Crystals of space group P3m1 that contain chromium: formation energy, volume per atom and density

We ran r2SCAN in the unnamed plane-wave code on 10 crystals of space group P3m1 that contain chromium. What came out is the formation energy, volume per atom and density you see in the table.

| crystal | formation energy (eV/atom) | volume per atom (Å³) | density (g/cm³) |
|---|---|---|---|
| CrW2MoN4 | −0.385 | 9.605 | 12.4 |
| NbCrW2N4 | −0.561 | 9.805 | 12.0 |
| Ta3NbCr8 | 0.094 | 13.704 | 10.6 |
| HfCrCN | −0.420 | 10.178 | 10.5 |
| TaCrMoC3 | −0.206 | 10.214 | 9.9 |
| TaCr3CN3 | −0.440 | 8.870 | 9.1 |
| NbCrMo | 0.162 | 15.005 | 8.9 |
| TaNb3Cr8 | 0.142 | 13.764 | 8.8 |
| NbCr2CN2 | −0.434 | 9.099 | 7.2 |
| TiCrSiC3 | −0.021 | 11.541 | 3.9 |

For the formation energy, the two ends are NbCrMo at 0.162 eV/atom and NbCrW2N4 at −0.561 eV/atom. Now compare the formation energy with the volume per atom. A higher formation energy mostly comes with a larger volume per atom.

The trend isn't perfect. Compare NbCr2CN2 with NbCrW2N4. Formation energy: −0.434 eV/atom and −0.561 eV/atom. Volume per atom: 9.099 Å³ and 9.805 Å³. So NbCr2CN2 has the higher formation energy, but its volume per atom is smaller. There are 5 crystals here that contain nitrogen. On average their formation energy is −0.448 eV/atom, against 0.034 eV/atom for the remaining ones.